### Calculation of net spin moments per atom for crystals of three elements

Calculations were carried out with VASP 6.6.1 at the PBE+U level for 9 crystals of three elements. The net spin moments per atom obtained are listed below. The mean atomic mass was determined from the formula of each crystal, not from the calculations.

```
crystal,structure,net moment per atom (μB),mean atomic mass (u)
Gd6Tl23B,Fm-3m,1.52,188.5
EuCd8Ag4,I4/mmm,0.56,114.1
Eu3Ga2Ni6,Im-3m,1.96,86.1
Ni9Cu3O16,P-4m2,0.11,34.8
FeCo2O4,Imma,0.29,34.0
RbFe11O17,R3m,0.17,33.5
RbFe3F10,I-42m,0.00,31.6
GaFeF5,Cmcm,0.00,31.5
Mn2CO4,Fddd,0.00,26.6
```

For the 4 entries that contain iron, the net spin moment per atom averages 0.11 μB. The remaining entries average 0.83 μB. Crystals with a larger net spin moment per atom tend to have a higher mean atomic mass as well. A departure from this tendency is seen for Eu3Ga2Ni6 and Gd6Tl23B. Although the net spin moment per atom of Eu3Ga2Ni6 (1.96 μB) is larger than that of Gd6Tl23B (1.52 μB), its mean atomic mass is lower, at 86.1 u against 188.5 u.